### The calculated substitution energy, distance to the site's neighbours and change in volume per atom of a set of point defects in crystals that contain cobalt

Here are 10 point defects in crystals that contain cobalt, each with its substitution energy, distance to the site's neighbours and change in volume per atom as calculated using MACE-MPA-0 in MACE.

| crystal | crystal structure | defect | substitution energy (eV) | mean distance to neighbours (Å) | change in volume (%) |
|---|---|---|---|---|---|
| FeCo2Si | Heusler | Ru-doped, cell of 32 atoms | 1.601 | 2.508 | 0.888 |
| ZnCo2S4 | spinel | Al-doped, cell of 28 atoms | -0.594 | 2.301 | -0.339 |
| CoTe2 | Pnnm | Zn-doped, cell of 24 atoms | 0.773 | 2.763 | 3.365 |
| Al2CoNi3 | P4mm | Ga-doped, cell of 24 atoms | 0.531 | 2.459 | 0.218 |
| Co3RuSi4 | R3 | As-doped, cell of 32 atoms | 1.277 | 2.639 | 0.855 |
| CoS2 | Pa-3 | P-doped, cell of 24 atoms | -0.503 | 2.241 | 0.180 |
| Co | fcc | Cr-doped, cell of 27 atoms | 0.480 | 2.490 | -0.074 |
| Al3Co | P4/mmm | Mn-doped, cell of 32 atoms | 0.771 | 2.597 | 0.828 |
| CrAlCo2 | Heusler | Fe-doped, cell of 32 atoms | -0.342 | 2.460 | -0.120 |
| CoMoGe | P-62m | As-doped, cell of 27 atoms | -0.187 | 2.505 | -0.312 |

For distance to the site's neighbours, Zn-doped CoTe2 sits at the upper end of the table with 2.763 Å and P-doped CoS2 at the lower end with 2.241 Å. A higher substitution energy tends to go with a larger distance to the site's neighbours in this table. The trend is not without exceptions. The substitution energy of Ru-doped FeCo2Si is higher than that of Zn-doped CoTe2, 1.601 eV compared with 0.773 eV, but the distance to the site's neighbours of Ru-doped FeCo2Si is smaller: 2.508 Å against 2.763 Å. These energies are for neutral defects, with atoms exchanged against the pure elements.